With PBE+D3(BJ) in VASP, we calculate the defect formation energy and outward shift of the neighbours of 17 point defects in crystals that contain antimony and list them below.

```
crystal      crystal structure                                                defect  defect formation energy (eV)  mean outward shift of neighbours (Å)
TaSbSe2S2                P-6m2                    S-on-Se antisite, cell of 24 atoms                         -0.49                                 -0.08
ScSb3Te4Se2                 Pm     Sb-on-Te antisite (site 1 of 4), cell of 30 atoms                          0.63                                 -0.14
BiSb3Te3S3                  Cm     Bi-on-Te antisite (5-fold site), cell of 30 atoms                          0.64                                 -0.05
Sb2Te2O                   C2/m     Sb-on-Te antisite (site 2 of 2), cell of 30 atoms                          0.76                                 -0.11
BiSb5Te6Se3                 Cm     Se-on-Sb antisite (site 1 of 5), cell of 30 atoms                          1.01                                 -0.01
Sb2Te3                    Pnma            Te vacancy (site 3 of 3), cell of 39 atoms                          1.43                                 -0.10
AlSbSe3                   P3m1           Se vacancy (next to 3 Sb), cell of 34 atoms                          1.52                                 -0.16
Sb6Te8Se                    Cm            Te vacancy (site 4 of 5), cell of 29 atoms                          1.58                                 -0.12
Sb4Se3SI4                   Pm      Se-on-I antisite (site 3 of 4), cell of 24 atoms                          1.67                                 -0.24
Cd2Sb2Te5                P-3m1                          Sb vacancy, cell of 35 atoms                          1.72                                 -0.09
BiSbTe2Se                   Cm            Se vacancy (3-fold site), cell of 29 atoms                          1.76                                 -0.15
Bi2Sb2Te5Se                R3m  Sb vacancy (next to 3 Se and 3 Te), cell of 29 atoms                          1.86                                  0.06
BiSb3Te4S2                 R3m            Sb vacancy (site 2 of 3), cell of 29 atoms                          1.95                                 -0.14
Bi3SbTe6                   R3m            Te vacancy (site 2 of 6), cell of 29 atoms                          1.95                                 -0.16
Sb2Se3                    R-3m     Sb-on-Se antisite (6-fold site), cell of 35 atoms                          1.99                                  0.02
Sb2Te2Se                  R-3m                          Se vacancy, cell of 34 atoms                          2.09                                 -0.12
BiSbSe3                    R3m                          Sb vacancy, cell of 34 atoms                          2.30                                  0.04
```

Of all entries, the Sb vacancy in BiSbSe3 shows the highest defect formation energy (2.30 eV), while the S-on-Se antisite in TaSbSe2S2 shows the lowest defect formation energy (-0.49 eV). Across the table, the defect formation energy and the outward shift of the neighbours vary without a clear pattern between them. On average, the defect formation energy is 0.94 eV for the 4 crystals that contain sulfur and 1.58 eV for the others.